Minimum direct gap and effective electron mass of crystals of space group P6_3/mmc, as calculated

For 9 crystals of space group P6_3/mmc we calculated the minimum direct gap and effective electron mass with GLLB-SC in GPAW, and the table collects the results. The crystal structures were relaxed beforehand with r2SCAN, and these calculations start from those structures. The mean atomic mass is just the formula's atomic masses averaged, so it is not an output of the calculations.

| crystal | minimum direct gap (eV) | mean atomic mass (u) | electron mass (mₑ) |
|---|---|---|---|
| Li3Sb | 2.673 | 35.65 | 0.309 |
| PbTe | 2.021 | 167.40 | 0.187 |
| NaS | 2.808 | 27.52 | 0.586 |
| Na3Sb | 1.881 | 47.68 | 0.152 |
| MgHCl | 6.694 | 20.25 | 0.494 |
| K3Sb | 2.402 | 59.76 | 0.251 |
| ZnMoN2 | 1.706 | 47.34 | 0.532 |
| SiO2 | 10.159 | 20.03 | 0.624 |
| Rb3Sb | 1.997 | 94.54 | 0.249 |

If you sort by mean atomic mass, the effective electron mass tends to drop as you go along. It is a tendency, not a strict rule. Not every pair fits. For Rb3Sb the mean atomic mass is 94.54 u and for Na3Sb it is 47.68 u, so Rb3Sb is ahead there. Its effective electron mass, however, is larger: 0.249 mₑ for Rb3Sb, 0.152 mₑ for Na3Sb.